Calculated values of the work function and density of states near the Fermi level are given below for 13 films with (10-10) faces. They were obtained with PBEsol, using GPAW.

\begin{tabular}{lrrrr}
\hline
crystal & crystal structure & film & work function (eV) & DOS within 0.2 eV of the Fermi level (states/eV per atom) \\
\hline
Zr(10-10) & – & 11 Å, Zr at the surface & 3.887 & 1.41 \\
Ta2Nb4C3(10-10) & – & 8 Å, Ta at the surface & 3.737 & 0.94 \\
AlNi(10-10) & R-3m & 6.2 Å & 4.385 & 0.63 \\
TiSi(10-10) & NiAs type & 11.8 Å & 4.327 & 0.59 \\
MnNiTe2(10-10) & P-3m1 & 10.4 Å & 4.637 & 0.57 \\
NbN(10-10) & NiAs type & 10.2 Å & 3.760 & 0.50 \\
In(10-10) & P6\_3/mmc & 11.4 Å & 3.960 & 0.50 \\
Hf2TiC3(10-10) & P-3m1 & 11.1 Å & 3.634 & 0.45 \\
ZnNiSn2(10-10) & P-3m1 & 14.4 Å & 4.404 & 0.44 \\
MoSiC2(10-10) & P6\_3mc & 10.7 Å & 4.647 & 0.38 \\
Ti3CN2(10-10) & P-3m1 & 10.4 Å & 3.856 & 0.38 \\
HfN(10-10) & NiAs type & 10.8 Å & 3.810 & 0.37 \\
Al2Cu(10-10) & CdI2 type & 9.8 Å & 4.197 & 0.36 \\
\hline
\end{tabular}

No clear relation between the work function and the density of states near the Fermi level can be discerned in this table. A nearly equal work function is found for Ta2Nb4C3(10-10) (3.737 eV) and NbN(10-10) (3.760 eV), whereas the density of states near the Fermi level is 0.94 states/eV per atom for the former and 0.50 states/eV per atom for the latter. The values of the density of states near the Fermi level extend from 0.36 states/eV per atom, obtained for Al2Cu(10-10), up to 1.41 states/eV per atom, obtained for Zr(10-10).